The values below are minimum direct gap, surface energy, electron affinity and ionisation energy of 8 films that contain aluminium, computed with PBEsol as implemented in VASP 6.6.1.

| crystal | crystal structure | film | minimum direct gap (eV) | surface energy (J/m²) | electron affinity (eV) | ionisation energy (eV) |
|---|---|---|---|---|---|---|
| ScAlGaN3(11-20) | P3m1 | 9.7 Å | 1.957 | 1.6 | 2.7 | 4.61 |
| Al4Sb3As(010) | Cm | 10.7 Å | 0.825 | 0.6 | 4.5 | 4.96 |
| AlIn2P3(010) | Imm2 | 6.1 Å | 0.935 | 0.8 | 4.7 | 5.25 |
| Al2GaAs3(11-20) | P3m1 | 6.0 Å | 0.441 | 0.8 | 5.1 | 5.26 |
| AlBPN(11-20) | P3m1 | 6.3 Å | 1.813 | 1.4 | 3.5 | 5.30 |
| Al2Ga2InP5(11-20) | R3m | 7.8 Å | 1.538 | 0.8 | 4.3 | 5.52 |
| AlP(10-10) | wurtzite | 6.7 Å | 2.039 | 0.8 | 4.0 | 5.77 |
| ScAl2InO6(010) | P2_1/c | 5.1 Å | 2.129 | 1.2 | 4.2 | 6.30 |

Of all entries, ScAl2InO6(010) has the largest minimum direct gap, 2.129 eV, and Al2GaAs3(11-20) the smallest, 0.441 eV. As a tendency, electron affinity and minimum direct gap move in opposite directions across these crystals. Compare ScAl2InO6(010) and ScAlGaN3(11-20): the electron affinity is 4.2 eV for ScAl2InO6(010) and 2.7 eV for ScAlGaN3(11-20), yet the minimum direct gap of ScAl2InO6(010), 2.129 eV, is larger than that of ScAlGaN3(11-20), 1.957 eV.